Substitution energy, maximum gap near the Fermi level and distance to the site's neighbours of tellurium-doped crystals from calculation

For 16 tellurium-doped crystals, the substitution energy, maximum gap near the Fermi level and distance to the site's neighbours given in the table were obtained from r2SCAN+rVV10 calculations performed with the unnamed plane-wave code.

| crystal | crystal structure | defect | substitution energy (eV) | max. gap near the Fermi level (eV) | mean distance to neighbours (Å) |
|---|---|---|---|---|---|
| InSe | P6_3/mmc | Te-doped, cell of 32 atoms | 0.54 | 0.872 | 2.80 |
| Ga3Se2S | P3m1 | Te-doped, cell of 36 atoms | 0.75 | 1.341 | 2.61 |
| ScZrAgSe4 | Imma | Te-doped, cell of 56 atoms | 0.90 | 0.437 | 2.84 |
| Cu3AsS4 | Pmn2_1 | Te-doped, cell of 32 atoms | 1.14 | 0.929 | 2.52 |
| GeSe | Pnma | Te-doped, cell of 32 atoms | 1.40 | 0.641 | 2.84 |
| BiAs2S4 | P1 | Te-doped, cell of 28 atoms | 1.78 | 0.978 | 2.94 |
| GaP | zinc blende | Te-doped, cell of 54 atoms | 1.78 | 1.770 | 2.63 |
| GaCuSe2 | I-42d | Te-doped, cell of 32 atoms | 3.31 | 0.299 | 2.83 |
| SrHBr | P4/nmm | Te-doped, cell of 48 atoms | 3.31 | 2.866 | 3.25 |
| PbTiO3 | P4mm | Te-doped, cell of 40 atoms | 3.93 | 2.116 | 2.49 |
| ZnS | zinc blende | Te-doped, cell of 32 atoms | 4.20 | 1.555 | 2.77 |
| GeO2 | rutile | Te-doped, cell of 24 atoms | 5.00 | 0.952 | 2.09 |
| WS2 | P6_3/mmc | Te-doped, cell of 24 atoms | 6.46 | 0.285 | 2.55 |
| GaN | wurtzite | Te-doped, cell of 36 atoms | 7.14 | 0.840 | 2.25 |
| SiC | P3m1 | Te-doped, cell of 40 atoms | 7.57 | 1.643 | 2.13 |
| Hf3N4 | I-43d | Te-doped, cell of 56 atoms | 8.72 | 1.359 | 2.39 |

Comparing the substitution energy with the maximum gap near the Fermi level, we find no clear trend in this table. The 5 crystals that contain selenium have a mean maximum gap near the Fermi level of 0.718 eV, while the remaining ones average 1.390 eV.